**Defect formation energy and maximum shift of a host atom of point defects in crystals that contain zinc**

The values in the following table, the defect formation energy and maximum shift of a host atom of 16 point defects in crystals that contain zinc, were obtained from SevenNet-l3i5 calculations in SevenNet.

```
crystal      crystal structure                                                                defect  defect formation energy (eV)  max. shift of a host atom (Å)
ZnTe               zinc blende                                      F interstitial, cell of 33 atoms                          -1.8                          0.211
ZnRu2Ge                 P4/mmm                                      O interstitial, cell of 33 atoms                          -0.5                          0.424
MgZnCd2S4                   Pm                                   Cd-on-Zn antisite, cell of 32 atoms                           0.2                          0.177
ZnS                   wurtzite                                      O interstitial, cell of 37 atoms                           0.3                          0.534
ZnNi                    P4/mmm                                   Zn-on-Ni antisite, cell of 32 atoms                           0.9                          0.064
ZnRh2O4                 spinel                                          Rh vacancy, cell of 55 atoms                           0.9                          0.185
BaSrZn2Ge2               P-6m2                                     Ge interstitial, cell of 25 atoms                           1.0                          1.525
CaZn2P2                  P-3m1                                          Zn vacancy, cell of 29 atoms                           1.4                          0.161
ZnAg3                     Cmmm                                      N interstitial, cell of 33 atoms                           2.0                          0.247
ZnCd2SeS2                 P3m1                                          Se vacancy, cell of 23 atoms                           2.3                          0.592
Zn3Cd2Te2S3                R3m                            Te vacancy (site 2 of 2), cell of 29 atoms                           2.7                          1.329
Zn4S3O                   P-43m                                          Zn vacancy, cell of 31 atoms                           3.5                          0.468
MgZnO2                    R-3m  Zn vacancy, −3% biaxial strain in the (0001) plane, cell of 27 atoms                           3.8                          0.097
MgZn4O5                    R3m                             O vacancy (site 2 of 5), cell of 29 atoms                           4.0                          0.262
Mg3ZnO4                  Pm-3m                                          Mg vacancy, cell of 31 atoms                           7.0                          0.112
MgZnAl4O8                F-43m                   O vacancy (next to 3 Al and 1 Mg), cell of 27 atoms                           7.5                          0.331
```

Of the crystals in the table, the Ge interstitial in BaSrZn2Ge2 has the largest maximum shift of a host atom, at 1.525 Å, while the Zn-on-Ni antisite in ZnNi has the smallest, at 0.064 Å. The maximum shift of a host atom does not follow the defect formation energy in any clear way here. We treat the defects as neutral, and their energies are taken relative to the pure elements with which atoms are exchanged.